### Minimum direct gap and mean nearest-neighbour distance across a set of crystals of space group Immm

For 6 crystals of space group Immm, the table gives the minimum direct gap and mean nearest-neighbour distance obtained from optB88-vdW calculations in SIESTA.

```
crystal	minimum direct gap (eV)	mean nearest-neighbour distance (Å)
K2Sr3La2O7	1.99	2.4346
Mg2CdO3	2.35	2.1418
Na5Br2Cl3	4.41	2.8466
Cs5Br2Cl3	4.42	3.4783
Rb5Br2Cl3	4.47	3.3109
K5Br2Cl3	4.67	3.1593
```

The mean nearest-neighbour distance ranges from 2.1418 Å for Mg2CdO3 to 3.4783 Å for Cs5Br2Cl3. Where the mean nearest-neighbour distance is larger, the minimum direct gap is usually larger too. With a mean nearest-neighbour distance of 3.4783 Å, Cs5Br2Cl3 exceeds K5Br2Cl3 (3.1593 Å) in this respect, yet the minimum direct gap of Cs5Br2Cl3, 4.42 eV, is smaller than that of K5Br2Cl3, 4.67 eV.